# Mean nearest-neighbour distance and surface energy of films that contain arsenic

This table covers 11 films that contain arsenic. The columns give mean nearest-neighbour distance and surface energy, calculated with PET-OMAD-S in UPET 0.3.1.

| crystal | crystal structure | film | mean nearest-neighbour distance (Å) | surface energy (J/m²) |
|---|---|---|---|---|
| Al3GaIn2As3P3(010) | Cm | 6.1 Å | 2.40 | 0.8 |
| Ga2In2AsP3(11-20) | R3m | 8.2 Å | 2.41 | 0.6 |
| GaAs(110) | zinc blende | 4.0 Å | 2.41 | 0.6 |
| GaAlAs2(010) | Pmc2_1 | 13.8 Å | 2.43 | 0.7 |
| Ga3AlAs4(11-20) | R3m | 10.0 Å | 2.44 | 0.7 |
| GaTlAsP(11-20) | P3m1 | 6.1 Å | 2.44 | 0.4 |
| Al2GaInSbAs3(010) | Cm | 8.3 Å | 2.49 | 0.6 |
| GaIn4As5(11-20) | R3m | 8.5 Å | 2.57 | 0.5 |
| Hg2AsI(11-20) | R3m | 4.5 Å | 2.59 | 0.1 |
| GaAl3As4(11-20) | P-3m1 | 7.5 Å | 2.60 | 0.4 |
| Ba3LaAs2(100) | Immm | 9.3 Å | 3.14 | 0.3 |

A higher surface energy mostly goes with a smaller mean nearest-neighbour distance. Compare Ga3AlAs4(11-20) and Ga2In2AsP3(11-20). For Ga3AlAs4(11-20), the surface energy is 0.7 J/m², for Ga2In2AsP3(11-20) it is 0.6 J/m². So the surface energy of Ga3AlAs4(11-20) is higher. But the mean nearest-neighbour distance of Ga3AlAs4(11-20), 2.44 Å, is larger than that of Ga2In2AsP3(11-20), 2.41 Å. The surface energy is highest for Al3GaIn2As3P3(010) (0.8 J/m²) and lowest for Hg2AsI(11-20) (0.1 J/m²).